## Band gaps for a set of crystals of space group Cm

The table lists the band gaps of 8 crystals of space group Cm, calculated with PBEsol in FLEUR MaX-R8.1. Before these calculations, the structures were relaxed with r2SCAN. Mean atomic masses are obtained from the formulas, independently of any calculation.

| crystal | mean atomic mass (u) | band gap (eV) |
|---|---|---|
| Al2AsP | 40 | 1.3 |
| Sc3AlInN5 | 35 | 1.2 |
| Ga2AsP | 61 | 0.9 |
| ZnCd3Te4 | 114 | 0.6 |
| W3MoSi7Ge | 76 | 0.0 |
| TaW3Si7Ge | 83 | 0.0 |
| W4MoC5 | 89 | 0.0 |
| In2AsP | 84 | 0.0 |

Crystals with a higher mean atomic mass mostly have a smaller band gap. An exception: ZnCd3Te4, with a higher mean atomic mass than W3MoSi7Ge (114 u against 76 u), has a band gap of 0.6 eV, which is larger than the 0.0 eV of W3MoSi7Ge. Series with one element going down a group: Al2AsP 1.3 eV, Ga2AsP 0.9 eV, In2AsP 0.0 eV. The band gap falls throughout.